This table gathers calculated values of density of states near the Fermi level and work function for 10 films with (001) faces. The calculations used PBE and were run in Quantum ESPRESSO. The geometries used here come from earlier relaxations with PBEsol.

```
crystal        crystal structure                     film  DOS within 0.2 eV of the Fermi level (states/eV per atom)  work function (eV)
Sr2VO4(001)               I4/mmm                    6.3 Å                                                        0.4                 1.7
TaC(001)               rock salt                    4.4 Å                                                        0.4                 3.2
Zr2NiPt(001)                   –   8 Å, Ni at the surface                                                        1.0                 3.8
Mo(001)                      bcc                    6.3 Å                                                        1.3                 3.9
WMo(001)                       –   10 Å, W at the surface                                                        0.7                 4.2
ScIn2Se3(001)                  –   8 Å, In at the surface                                                        0.8                 4.2
MgNb2O5(001)                Cmcm                   14.7 Å                                                        0.3                 4.3
NiSi(001)                   Pnma                   13.8 Å                                                        0.4                 4.4
MnAlGe(001)                    –  12 Å, Al at the surface                                                        0.5                 4.6
VO2(001)                P4_2/mnm                    7.0 Å                                                        0.5                 4.7
```

Here the density of states near the Fermi level and the work function appear largely unrelated. The mean density of states near the Fermi level comes to 0.4 states/eV per atom across the 3 crystals that contain oxygen, and to 0.7 states/eV per atom across the others.